Below are 18 films with (110) faces. Their electron affinity, ionisation energy and minimum direct gap were calculated using LDA as implemented in VASP. The crystal structures had been relaxed beforehand with PBE.

| crystal | crystal structure | film | electron affinity (eV) | ionisation energy (eV) | minimum direct gap (eV) |
|---|---|---|---|---|---|
| GaAs(110) | zinc blende | 10.2 Å | 4.40 | 5.127 | 0.8 |
| SiGeO4(110) | C222_1 | 5.1 Å | 4.81 | 8.752 | 4.0 |
| GaP(110) | zinc blende | 3.9 Å | 4.00 | 5.785 | 1.9 |
| PbSnS2(110) | Pmc2_1 | 14.8 Å | 3.90 | 5.039 | 1.1 |
| Ca3BN3(110) | P4/mmm | 10.1 Å | 2.42 | 3.136 | 0.7 |
| GaSb(110) | zinc blende | 11.0 Å | 4.37 | 4.714 | 0.5 |
| BN(110) | zinc blende | 5.1 Å | 4.34 | 6.769 | 3.2 |
| InSb(110) | zinc blende | 11.7 Å | 4.33 | 4.740 | 0.4 |
| BP(110) | – | 11 Å, P at the surface | 5.58 | 5.737 | 1.0 |
| SiGe(110) | zinc blende | 4.0 Å, H-capped | 3.10 | 5.159 | 2.1 |
| SiC(110) | zinc blende | 6.2 Å, H-capped | 2.93 | 5.303 | 2.4 |
| InP(110) | zinc blende | 8.4 Å | 4.33 | 5.420 | 1.1 |
| CdPdO2(110) | Pmna | 7.0 Å | 5.27 | 5.610 | 0.5 |
| AlAs(110) | zinc blende | 4.1 Å | 3.96 | 5.835 | 2.0 |
| AlN(110) | zinc blende | 6.2 Å | 3.60 | 6.021 | 2.6 |
| GaN(110) | zinc blende | 4.8 Å | 4.76 | 5.869 | 1.6 |
| SiO2(110) | C222_1 | 4.4 Å | 3.39 | 8.660 | 5.3 |
| InAs(110) | zinc blende | 8.8 Å | 4.43 | 5.121 | 0.7 |

Crystals with a higher ionisation energy tend to have a larger minimum direct gap as well. The tendency does not hold for CdPdO2(110) against PbSnS2(110): the ionisation energy is higher for CdPdO2(110) (5.610 eV against 5.039 eV), whereas its minimum direct gap is smaller (0.5 eV against 1.1 eV).